For 16 crystals of two elements, we worked out the mean nearest-neighbour distance and formation energy. The method was PET-OMAD-S, and the program was UPET. The table shows the values.

```
crystal,structure,mean nearest-neighbour distance (Å),formation energy (eV/atom)
NaCl,rock salt,2.805,-1.8345
Ge9C,Cm,2.272,0.1986
Al3In,Cu3Au type,2.975,0.1324
AuSn3,Cu3Au type,3.223,0.0223
Ti3Pb,P6_3/mmc,2.876,-0.1287
LiHg,CsCl type,2.817,-0.4293
Si2Sn,I4/mmm,2.677,0.3075
TiAl2,Fddd,2.682,-0.2220
RhTe2,CdI2 type,2.644,-0.3691
NaGe3,Cu3Au type,2.982,0.0900
Si7C,Cm,2.136,0.1699
Si7Sn,Cm,2.378,0.0734
ScGe,Cmcm,2.660,-0.9137
Ta3Rh,Cu3Au type,2.870,-0.0682
GaPb,I-4m2,2.911,0.1795
SiPb,I-4m2,2.862,0.5038
```

The mean nearest-neighbour distance is largest for AuSn3, at 3.223 Å. It is smallest for Si7C, at 2.136 Å. We see no clear link between the formation energy and the mean nearest-neighbour distance here.